Calculated formation energy, lattice parameter a and density of crystals of space group Pmmm that contain phosphorus

This table gives the formation energy, lattice parameter a and density of 10 crystals of space group Pmmm that contain phosphorus as calculated with PET-OMAD-S in UPET. The mean atomic mass is given for reference and is obtained from the formula alone.

```
crystal     formation energy (eV/atom)  mean atomic mass (u)  a (Å)  density (g/cm³)
Tl2Pt10AsP                      -0.195                   176  3.985           18.098
Al2AsP                          -0.297                    40  3.599            3.910
CaZn2SbP                        -0.388                    65  3.772            4.857
LiYInP2                         -0.695                    55  3.784            4.865
LiLaPbP2                        -0.707                    83  3.944            6.402
LiLaSnP2                        -0.743                    65  4.047            5.284
LiLaGeP2                        -0.749                    56  3.992            4.984
LiYZnP2                         -0.777                    45  3.744            4.571
LiYAgP2                         -0.781                    53  3.787            5.292
LiYAuP2                         -0.855                    71  3.848            7.082
```

The largest lattice parameter a in this set belongs to LiLaSnP2 (4.047 Å) and the smallest to Al2AsP (3.599 Å). The density and the lattice parameter a move mostly in the same direction: a higher density usually goes with a larger lattice parameter a. The tendency does not hold for LiYAuP2 compared with LiLaSnP2. With 7.082 g/cm³ its density is higher than the 5.284 g/cm³ of LiLaSnP2, while its lattice parameter a of 3.848 Å is smaller than 4.047 Å. The 3 crystals that contain lanthanum have a mean lattice parameter a of 3.994 Å, the others one of 3.788 Å.

These results say nothing about whether every crystal listed can be made. Some are known only from calculations.